Results for point defects in crystals that contain nitrogen: distance to the site's neighbours and change in volume per atom

You'll find 13 point defects in crystals that contain nitrogen listed below together with their distance to the site's neighbours and change in volume per atom, each calculated with PBE using the unnamed plane-wave code.

```
crystal,crystal structure,defect,mean distance to neighbours (Å),change in volume (%)
HfWN2,P-6m2,25% Zr,2.37,0.36
Si3Ge2SnN8,Pm,"Al-doped, cell of 42 atoms",1.91,1.34
Al3Ga2InN6,P1,"Fe-doped, cell of 36 atoms",1.99,0.62
Sn3N4,P31c,"C-doped, cell of 28 atoms",2.12,0.72
HfN,rock salt,"P-doped, cell of 32 atoms",2.43,3.35
Zr4HfC2N3,Cm,"B-doped, cell of 30 atoms",2.33,0.75
Ta2NbCN2,Pm,"Hf-doped, cell of 36 atoms",2.24,0.69
W2MoN3,P3m1,6.25% Zr,2.19,1.28
ZrTi2N3,I4/mmm,"Mo-doped, cell of 30 atoms",2.25,0.24
YSc4N5,C2/m,6.67% C,2.34,0.74
CrMo7N8,Cm,"F-doped, cell of 32 atoms",2.37,1.71
YSc2N3,Cmcm,8.33% C,2.36,0.93
Si3Ge3N8,P-6,12.5% C,1.86,2.90
```

The change in volume per atom does not follow the distance to the site's neighbours in any clear way in this set. If you take the 3 crystals that contain hafnium, their mean distance to the site's neighbours comes to 2.38 Å, against 2.16 Å for the remainder.